Calculations with MACE-MPA-0 in MACE gave the Poisson's ratio and elastic constant C33 listed here for 12 crystals of space group R3m.

| crystal | Poisson's ratio | C33 (GPa) |
|---|---|---|
| NaCu3SO | 0.4476 | 62.1 |
| Al5AsP3N | 0.3485 | 193.6 |
| CdSnAsP | 0.3465 | 67.7 |
| NbSi4C5 | 0.2750 | 364.8 |
| WGeC2 | 0.3361 | 309.7 |
| Mg2Zn2HgO5 | 0.3585 | 199.6 |
| ZnCuTeS | 0.3700 | 93.1 |
| CoNi2Pd | 0.3007 | 356.0 |
| Al4SbAs2P | 0.3086 | 135.6 |
| ZrHf4C4N | 0.2182 | 518.6 |
| MgGeN2 | 0.2781 | 277.6 |
| Zn2TeSe | 0.3029 | 89.2 |

The lowest Poisson's ratio in the table belonged to ZrHf4C4N (0.2182), the highest to NaCu3SO (0.4476). On the whole, the Poisson's ratio fell as the elastic constant C33 rose, though not in every case. One exception was Mg2Zn2HgO5: its elastic constant C33 was higher than that of Zn2TeSe (199.6 GPa against 89.2 GPa), yet its Poisson's ratio was higher (0.3585 against 0.3029). The tendency also failed for ZnCuTeS and CdSnAsP. Here ZnCuTeS was the crystal with the higher elastic constant C33, 93.1 GPa compared with 67.7 GPa, and still its Poisson's ratio was higher than that of CdSnAsP: 0.3700 against 0.3465. The mean Poisson's ratio was 0.2764 for the 3 crystals that contain carbon, against 0.3402 for the rest.